Here are 10 crystals that contain tantalum, with their densities of states near the Fermi level as calculated with PBE using CP2K 2026.2. The column for mean atomic mass is the exception here: it is read off the formula, not computed.

\begin{tabular}{lrrr}
\hline
crystal & structure & mean atomic mass (u) & DOS within 0.2 eV of the Fermi level (states/eV per atom) \\
\hline
MgTaHg6 & P-6m2 & 176 & 0.471 \\
TaC & zinc blende & 96 & 0.351 \\
TaSi4C5 & R3m & 35 & 0.262 \\
Ta3Nb2C5 & C2/m & 79 & 0.334 \\
Ta2V2CN3 & P3m1 & 65 & 0.393 \\
TaSi4C5 & Imm2 & 35 & 0.187 \\
TaW3 & Ama2 & 183 & 0.639 \\
Ta2WN3 & P-6 & 98 & 0.394 \\
LaCeTa2Se2 & P4mm & 133 & 1.368 \\
TaNbC2 & Cm & 74 & 0.810 \\
\hline
\end{tabular}

LaCeTa2Se2 tops the list for density of states near the Fermi level with 1.368 states/eV per atom, while TaSi4C5 (Imm2) comes last with 0.187 states/eV per atom. By and large, the higher the mean atomic mass, the higher the density of states near the Fermi level. The tendency has exceptions, among them Ta2WN3 and TaNbC2. Although the mean atomic mass of Ta2WN3 is higher, at 98 u against 74 u, its density of states near the Fermi level is lower: 0.394 states/eV per atom against 0.810 states/eV per atom. The 6 crystals that contain carbon have a mean density of states near the Fermi level of 0.390 states/eV per atom, the others one of 0.718 states/eV per atom.